All values in the table were calculated with LDA in GPAW 26.7.0 and give the density of states near the Fermi level and surface energy of 10 films with (001) faces.

\begin{tabular}{lrrrr}
\hline
crystal & crystal structure & film & DOS within 0.2 eV of the Fermi level (states/eV per atom) & surface energy (J/m²) \\
\hline
MgAg2(001) & Immm & 13.3 Å & 0.29 & 1.42 \\
PtGe(001) & Pnma & 12.1 Å & 0.35 & 1.50 \\
In(001) & fcc & 9.2 Å & 0.42 & 0.50 \\
CuAgF4(001) & P2\_1/c & 8.0 Å & 0.53 & 0.30 \\
ZrS(001) & P4/nmm & 21.4 Å & 0.57 & 0.51 \\
PtSn4(001) & Ccce & 9.6 Å & 0.60 & 0.87 \\
Al5Co2(001) & C2/m & 5.9 Å & 0.62 & 1.69 \\
W(001) & bcc & 11.0 Å & 0.80 & 4.38 \\
Nb(001) & bcc & 14.7 Å & 1.15 & 2.74 \\
Ru(001) & fcc & 9.4 Å & 1.45 & 3.65 \\
\hline
\end{tabular}

The surface energy ranges from 0.30 J/m² for CuAgF4(001) to 4.38 J/m² for W(001). As a tendency, a higher density of states near the Fermi level is found together with a higher surface energy. One exception is MgAg2(001), whose surface energy (1.42 J/m²) is higher than that of CuAgF4(001) (0.30 J/m²) while its density of states near the Fermi level (0.29 states/eV per atom) is lower than that of CuAgF4(001) (0.53 states/eV per atom). PtGe(001) and ZrS(001) also run counter to the trend, with surface energy values of 1.50 J/m² and 0.51 J/m² but density of states near the Fermi level values of 0.35 states/eV per atom and 0.57 states/eV per atom, respectively, i.e., a higher surface energy but a lower density of states near the Fermi level for PtGe(001).